Table of density, density of states near the Fermi level, Fermi velocity and mean nearest-neighbour distance for crystals of space group P6/mmm

Each row is one of 11 crystals of space group P6/mmm. The columns give the density, density of states near the Fermi level, Fermi velocity and mean nearest-neighbour distance. These are calculated values, obtained with LDA in VASP.

```
crystal  density (g/cm³)  DOS within 0.2 eV of the Fermi level (states/eV per atom)  mean Fermi velocity (×10⁵ m/s)  mean nearest-neighbour distance (Å)
BaAs2               5.88                                                       0.46                             4.6                               2.9049
SrGe2               5.37                                                       0.42                             7.0                               2.7943
Ta                 17.05                                                       1.01                             4.5                               2.6777
ThGa2               9.74                                                       0.23                             4.7                               2.6742
Mo                 10.34                                                       1.28                             4.3                               2.5203
TaCu2              13.11                                                       0.33                             5.4                               2.4682
TiCu2               7.83                                                       0.70                             4.1                               2.4261
Cu2Mo              10.04                                                       0.81                             3.0                               2.4216
NbB2                7.08                                                       0.33                             8.4                               1.9902
TaB2               12.58                                                       0.32                             9.1                               1.9863
MoB2                7.64                                                       0.47                             6.7                               1.9491
```

Crystals with a higher density of states near the Fermi level mostly have a lower Fermi velocity. There are exceptions. One exception is SrGe2. It has a higher density of states near the Fermi level than ThGa2 (0.42 states/eV per atom against 0.23 states/eV per atom), but its Fermi velocity is higher (7.0 ×10⁵ m/s against 4.7 ×10⁵ m/s). Among these crystals, the density of states near the Fermi level of Mo is highest, at 1.28 states/eV per atom. The density of states near the Fermi level of ThGa2 is lowest, at 0.23 states/eV per atom. 3 crystals in the table contain molybdenum. Their mean density of states near the Fermi level is 0.85 states/eV per atom, against 0.47 states/eV per atom for the rest.